### Results for crystals of space group R3, volume per atom, Young's modulus and density

I calculated the volume per atom, Young's modulus and density of 14 crystals of space group R3 with SevenNet-l3i5 in SevenNet 0.13.0. The results are in the table. The mean atomic mass column comes from the formula, not from the calculations.

| crystal | volume per atom (Å³) | Young's modulus (GPa) | density (g/cm³) | mean atomic mass (u) |
|---|---|---|---|---|
| Li2NbAsO6 | 10.8 | 88.65 | 4.3 | 27.8 |
| Sc4AlGa3O12 | 10.8 | 208.94 | 4.7 | 30.4 |
| Ti3GaO6 | 10.6 | 125.50 | 4.9 | 30.9 |
| Mg2GeSnO6 | 10.7 | 232.27 | 5.2 | 33.6 |
| SrCa3Sc2Ru2O12 | 12.6 | 141.63 | 4.6 | 34.6 |
| ScFe2RuO6 | 11.3 | 127.94 | 5.2 | 35.4 |
| Ti3InO6 | 11.6 | 122.10 | 5.1 | 35.4 |
| LiTi2SbS6 | 20.1 | 48.60 | 3.5 | 41.7 |
| Mg2GeSnS6 | 20.5 | 66.20 | 3.5 | 43.2 |
| Li2BiSbO6 | 12.4 | 57.35 | 5.9 | 44.1 |
| ScTi2BiO6 | 11.9 | 103.80 | 6.2 | 44.6 |
| Sc2GaInS6 | 21.2 | 62.55 | 3.7 | 46.7 |
| AlB6Sb7 | 20.0 | 117.04 | 5.6 | 67.4 |
| Mg2GeSnSe6 | 24.4 | 40.19 | 4.9 | 71.4 |

Mg2GeSnO6 has the highest Young's modulus in the table (232.27 GPa). The lowest Young's modulus belongs to Mg2GeSnSe6 (40.19 GPa). On the whole, the volume per atom is smaller where the Young's modulus is higher. An exception is SrCa3Sc2Ru2O12: its Young's modulus is higher than that of Li2NbAsO6 (141.63 GPa against 88.65 GPa), yet its volume per atom is larger (12.6 Å³ against 10.8 Å³).